## Calculated maximum shift of a host atom, density of states near the Fermi level and outward shift of the neighbours of germanium vacancies in crystals that contain germanium

The table collects the calculated maximum shift of a host atom, density of states near the Fermi level and outward shift of the neighbours of 7 germanium vacancies in crystals that contain germanium, obtained with r2SCAN as implemented in the unnamed code.

```
crystal    crystal structure                                                           defect  max. shift of a host atom (Å)  DOS within 0.4 eV of the Fermi level (states/eV per atom)  mean outward shift of neighbours (Å)
Cu3Ge               P6_3/mmc                                     Ge vacancy, cell of 23 atoms                          0.075                                                        0.3                                -0.028
Nb5Ge3B             P6_3/mcm                                     Ge vacancy, cell of 35 atoms                          0.076                                                        0.5                                -0.034
Ta2SiGe                 Pmm2                                     Ge vacancy, cell of 31 atoms                          0.161                                                        0.4                                -0.053
WMoSi2Ge2               Amm2  Ge vacancy (next to 2 Ge, 2 Mo, 3 Si and 3 W), cell of 35 atoms                          0.219                                                        0.3                                -0.057
RhGe                   P2_13                                     Ge vacancy, cell of 31 atoms                          0.249                                                        0.5                                -0.063
Si3Ge4C                  R3m                       Ge vacancy (site 4 of 4), cell of 31 atoms                          0.197                                                        0.2                                -0.181
SiGe2Sn                   Pm                       Ge vacancy (site 1 of 6), cell of 23 atoms                          2.351                                                        0.2                                -0.541
```

The largest outward shift of the neighbours in the table is found for the Ge vacancy in Cu3Ge (-0.028 Å), and the smallest outward shift of the neighbours for the Ge vacancy in SiGe2Sn (-0.541 Å). An inverse relation between maximum shift of a host atom and outward shift of the neighbours is seen: the crystals with a larger maximum shift of a host atom mostly show a smaller outward shift of the neighbours.

Counter to the trend, the Ge vacancy in WMoSi2Ge2 shows an outward shift of the neighbours of -0.057 Å, which is larger than the -0.181 Å found for the Ge vacancy in Si3Ge4C, even though the Ge vacancy in WMoSi2Ge2 has the larger maximum shift of a host atom (0.219 Å against 0.197 Å). A mean outward shift of the neighbours of -0.208 Å is obtained for the 4 crystals that contain silicon, and one of -0.042 Å for the rest.